Calculated minimum direct gaps of crystals that contain calcium

The minimum direct gaps given here for 8 crystals that contain calcium are calculated values, obtained with HSE06@PBE in GPAW. The crystal structures had previously been relaxed with PBE. The mean atomic mass follows from the composition and is therefore not a calculated result.

\begin{tabular}{lrr}
\hline
crystal & minimum direct gap (eV) & mean atomic mass (u) \\
\hline
CaGa2P2 (P6\_3/mmc) & 1.3 & 48.29 \\
CaCdAsBr (Pmm2) & 2.1 & 76.83 \\
BaCa2AsP (P4mm) & 2.5 & 64.68 \\
CaZn3O4 (Amm2) & 2.8 & 37.53 \\
CaZnO2 (P-4m2) & 3.5 & 34.36 \\
CaGa4O7 (C2/c) & 4.2 & 35.91 \\
CaMgS2 (R-3m) & 4.6 & 32.13 \\
CaCO3 (R-3c) & 7.3 & 20.02 \\
\hline
\end{tabular}

A higher mean atomic mass is in general accompanied by a smaller minimum direct gap. The tendency is not followed by CaCdAsBr and CaGa2P2. Although the mean atomic mass of CaCdAsBr is higher (76.83 u against 48.29 u), its minimum direct gap is larger than that of CaGa2P2 (2.1 eV against 1.3 eV). Among the crystals listed, CaCO3 has the largest minimum direct gap, at 7.3 eV, and CaGa2P2 the smallest, at 1.3 eV. For the 4 crystals that contain oxygen, the mean minimum direct gap amounts to 4.5 eV. For all others it is 2.6 eV.